## Table of electron–phonon coupling constant, volume per atom and c-axis phonon-limited resistivity at 300 K for crystals that contain nitrogen

Below are 10 crystals that contain nitrogen. For each one, unnamed-code calculations at the PBEsol level give the electron–phonon coupling constant, volume per atom and c-axis phonon-limited resistivity at 300 K shown.

\begin{tabular}{lrrrr}
\hline
crystal & structure & electron–phonon coupling λ & volume per atom (Å³) & c-axis phonon-limited resistivity at 300 K (μΩ cm) \\
\hline
V2W3N5 & P-6m2 & 0.5 & 9.4 & 22.38 \\
V3MoN4 & P-6m2 & 0.1 & 8.7 & 7.65 \\
ZrHfCN & R3m & 0.4 & 12.1 & 11.08 \\
TaMoN2 & P-6 & 0.7 & 10.9 & 36.47 \\
TaNbCN & R3m & 0.8 & 10.8 & 41.73 \\
Mg3N & P6\_322 & 0.8 & 16.1 & 25.28 \\
Al2PN & R-3m & 0.9 & 11.8 & 33.87 \\
Ti3Al2MoN2 & P3m1 & 0.2 & 12.8 & 112.85 \\
ZrHfNb2N4 & P-6m2 & 0.5 & 11.0 & 17.91 \\
TiTaN & P3m1 & 0.2 & 12.6 & 15.70 \\
\hline
\end{tabular}

The c-axis phonon-limited resistivity at 300 K and the volume per atom show no clear relation in this table. Of all entries, Mg3N shows the largest volume per atom (16.1 Å³) and V3MoN4 the smallest (8.7 Å³).